The formation energy, density and volume per atom of crystals of space group Cm

My calculations with PBEsol in VASP 6.6.1 gave the formation energy, density and volume per atom of the 8 crystals of space group Cm shown in the table. Unlike the other columns, the mean atomic mass comes from the formula and not from the calculations.

```
crystal        mean atomic mass (u)  formation energy (eV/atom)  density (g/cm³)  volume per atom (Å³)
Zr3Hf5N8                         80                       -1.98           11.532                 11.50
TaNb5AsP5                        73                       -1.03            7.672                 15.79
HfTaW2N4                         98                       -1.02           15.434                 10.53
AlGa4P2N3                        41                       -0.45            4.753                 14.32
ScNbAlGaSb2                      80                       -0.34            6.843                 19.34
ZnCdHgTe3                       127                       -0.30            6.566                 32.08
Au2HgSnSe3S                     123                       -0.11            7.900                 25.81
AlGa2Sb3As4P2                    74                       -0.08            5.257                 23.52
```

- I found the largest volume per atom for ZnCdHgTe3, at 32.08 Å³, while the smallest belongs to HfTaW2N4, at 10.53 Å³.
- There is a rough trend in the table. The crystals with a higher formation energy usually also have a larger volume per atom.
- An example that breaks the pattern is AlGa2Sb3As4P2 compared with ZnCdHgTe3. Its formation energy (-0.08 eV/atom) is higher than that of ZnCdHgTe3 (-0.30 eV/atom), and still its volume per atom (23.52 Å³) is smaller than the 32.08 Å³ of ZnCdHgTe3.
- The mean volume per atom is 12.12 Å³ among the 3 crystals that contain nitrogen and 23.31 Å³ among those that do not.

Whether all of these crystals can be made is not something calculations of this kind can show, and some are known only on paper.